The maximum atomic spin moment and change in volume per atom in this table belong to 13 point defects in crystals that contain oxygen and result from calculations with PBE in VASP.

| crystal | crystal structure | defect | max. spin moment of an atom (μB) | change in volume (%) |
|---|---|---|---|---|
| Ba2ZrSnO6 | P4/mmm | V-doped, cell of 40 atoms | 0.9 | −1.505 |
| GdBrO | P4/nmm | Se-doped, cell of 24 atoms | 6.8 | −1.282 |
| K2Sn2O3 | R-3m | Bi-doped, cell of 28 atoms | 0.2 | −0.638 |
| MgZn3O4 | P-43m | 16.7% Cu | 0.6 | −0.410 |
| MgZnO2 | Pmn2_1 | Ni-doped, cell of 32 atoms | 1.6 | −0.277 |
| ZnO | P6_3mc | 6.25% Cu | 0.6 | −0.161 |
| MgZn3Cd2O6 | P3m1 | Cu-doped, cell of 36 atoms | 0.6 | −0.123 |
| Au2O3 | Fdd2 | 5.56% N | 0.6 | 0.489 |
| AlGaO3 | Cm | 5.56% N | 0.6 | 0.825 |
| Al3InO6 | R3 | 16.7% N | 0.5 | 2.355 |
| CrAl3O6 | R3 | Sn-doped, cell of 40 atoms | 3.0 | 3.684 |
| Ni2SiO4 | spinel | In-doped, cell of 28 atoms | 1.6 | 3.769 |
| LiVNiO4 | Cmcm | Hg-doped, cell of 28 atoms | 1.5 | 5.201 |

Hg-doped LiVNiO4 has the largest change in volume per atom in the table, 5.201 %, and V-doped Ba2ZrSnO6 has the smallest, −1.505 %. The change in volume per atom goes up and down with no clear dependence on the maximum atomic spin moment.